**A table of density of states near the Fermi level and lattice parameter a for crystals of the NiAs type**

We calculated the density of states near the Fermi level and lattice parameter a for 17 crystals of the NiAs type, using WC in GPAW, and collected the results in the table that follows.

| crystal | DOS within 0.2 eV of the Fermi level (states/eV per atom) | a (Å) |
|---|---|---|
| BeTe | 0.2 | 3.8092 |
| PdSe | 0.5 | 3.8309 |
| AuBi | 0.4 | 4.5712 |
| NbAs | 0.4 | 3.3676 |
| VN | 0.5 | 2.7311 |
| AuPb | 0.3 | 4.5211 |
| PdTe | 0.5 | 4.1576 |
| NbN | 0.2 | 2.9560 |
| PtSn | 0.4 | 4.1267 |
| AgSn | 0.4 | 4.3387 |
| AuSn | 0.3 | 4.3316 |
| TaN | 0.2 | 2.9486 |
| NbS | 1.1 | 3.1570 |
| BP | 0.3 | 3.0432 |
| GeC | 0.3 | 3.0531 |
| AuSi | 0.4 | 3.8837 |
| NiAs | 0.6 | 3.6146 |

If you run down the column, AuBi has the largest lattice parameter a at 4.5712 Å, and VN has the smallest at 2.7311 Å. As far as this table goes, the density of states near the Fermi level and the lattice parameter a have no clear connection.